# Volume per atom, band gap and transverse speed of sound for a set of crystals that contain silver

For this exercise I calculated the volume per atom, band gap and transverse speed of sound of 11 crystals that contain silver with PBE, running GPAW 26.7.0, and collected the results in the table below.

| crystal | volume per atom (Å³) | band gap (eV) | transverse speed of sound (km/s) |
|---|---|---|---|
| AgCl (rock salt) | 22.0 | 0.9 | 1.129 |
| AgBr (rock salt) | 24.9 | 0.7 | 1.176 |
| AgAu (R-3m) | 18.0 | 0.0 | 1.339 |
| AgAu (WC type) | 18.0 | 0.0 | 1.372 |
| Ba2AgAuBi2 (P-6m2) | 34.1 | 0.0 | 1.631 |
| BaAgBi (P6_3/mmc) | 34.3 | 0.0 | 1.712 |
| Na3Ag2Cl5 (C2/m) | 22.6 | 2.5 | 1.732 |
| NbAg3S4 (P-43m) | 28.2 | 1.6 | 1.746 |
| AlAg3 (Cu3Au type) | 17.1 | 0.0 | 1.819 |
| Na4Ag2SbAs (Amm2) | 25.2 | 0.6 | 1.868 |
| Na3Li4AgS4 (P-43m) | 19.4 | 2.2 | 2.388 |

No crystal in the table has a transverse speed of sound above that of Na3Li4AgS4 (2.388 km/s) or below that of AgCl (1.129 km/s). The transverse speed of sound and band gap columns show no clear relation to each other. Band gaps calculated with PBE are usually smaller than measured ones. I expect the volumes from PBE to be slightly larger than measured, and the densities therefore slightly too low.